### Density, volume per atom and density of states near the Fermi level across crystals that contain tungsten

I ran AM05 calculations in SIESTA on 16 crystals that contain tungsten, and the table below collects their density, volume per atom and density of states near the Fermi level.

| crystal | structure | density (g/cm³) | volume per atom (Å³) | DOS within 0.2 eV of the Fermi level (states/eV per atom) |
|---|---|---|---|---|
| NiW2 | fluorite | 15.278 | 15.4 | 1.24 |
| ZrW9 | P-6m2 | 17.548 | 16.5 | 1.03 |
| NiW | P4/mmm | 15.607 | 12.9 | 0.91 |
| WMo | P4/mmm | 14.642 | 15.9 | 0.80 |
| TaW | P4/mmm | 17.901 | 16.9 | 0.70 |
| AgW3 | P2/m | 17.200 | 15.9 | 0.70 |
| W4BS | I-4m2 | 15.411 | 14.0 | 0.61 |
| TaWN | P3m1 | 16.613 | 12.6 | 0.56 |
| WMo3 | P2/m | 12.676 | 15.4 | 0.56 |
| W5Mo3 | P2 | 16.084 | 15.6 | 0.49 |
| Ti2WN3 | Immm | 9.355 | 9.5 | 0.43 |
| WSiC2 | P3m1 | 8.526 | 11.5 | 0.39 |
| WMoN2 | P6_3/mmc | 12.904 | 9.9 | 0.34 |
| LiWO2 | R-3m | 10.290 | 9.0 | 0.22 |
| V2W3C2N3 | Pm | 12.534 | 9.5 | 0.20 |
| Nb2W3C2N3 | Pm | 12.839 | 10.4 | 0.18 |

I find the highest density of states near the Fermi level for NiW2 (1.24 states/eV per atom) and the lowest for Nb2W3C2N3 (0.18 states/eV per atom). I see a tendency for a higher density of states near the Fermi level to go with a larger volume per atom. It is not without exceptions. Compare NiW2 with TaW: NiW2 has the higher density of states near the Fermi level (1.24 states/eV per atom versus 0.70 states/eV per atom), but a volume per atom (15.4 Å³) that is smaller than that of TaW (16.9 Å³). I find another exception in NiW and W5Mo3: NiW has the higher density of states near the Fermi level of the two (0.91 states/eV per atom versus 0.49 states/eV per atom) and still shows a smaller volume per atom (12.9 Å³ versus 15.6 Å³). Mean density of states near the Fermi level: 0.26 states/eV per atom for the 3 crystals that contain carbon, 0.66 states/eV per atom for all others.